# Band gaps computed for crystals that contain nitrogen

The table below lists the band gaps of 20 crystals that contain nitrogen, calculated with PBEsol+D3(BJ) in Quantum ESPRESSO. Structural relaxation was carried out separately, with PBEsol, prior to these calculations. The mean atomic mass is not a result of the calculations. It follows directly from the chemical formula.

```
crystal    structure  mean atomic mass (u)  band gap (eV)
Ga2InN3       Cmc2_1                    49          0.995
In4AsPN2          Pm                    74          0.000
AlB4As4N         R3m                    38          0.646
AlBN2            R3m                    16          3.010
InAlN2          P3m1                    42          0.910
In5C3N        P6_3mc                    69          0.000
GaInSbN          R3m                    80          0.000
GaN         wurtzite                    42          1.923
Ge2SiN4        I-42d                    33          2.602
AlB4Sb4N         R3m                    57          0.000
AlGaInN3        P3m1                    42          0.795
AlN         wurtzite                    20          4.087
La4B2N5         C2/m                    59          0.000
AlB4P4N          R3m                    21          0.970
GaInSbN         P3m1                    80          0.000
Ga4AsPN2          Pm                    52          0.000
Al5C3N        P6_3mc                    21          0.734
Al4AsPN2          Pm                    30          0.000
Si3N4         P6_3/m                    20          4.176
La4B2N2O3         Cm                    59          0.000
```

A higher mean atomic mass mostly goes with a smaller band gap in this table. An exception: Ga2InN3 has a higher mean atomic mass than Al4AsPN2 (49 u and 30 u), but the band gap of Ga2InN3, 0.995 eV, is larger than that of Al4AsPN2, 0.000 eV.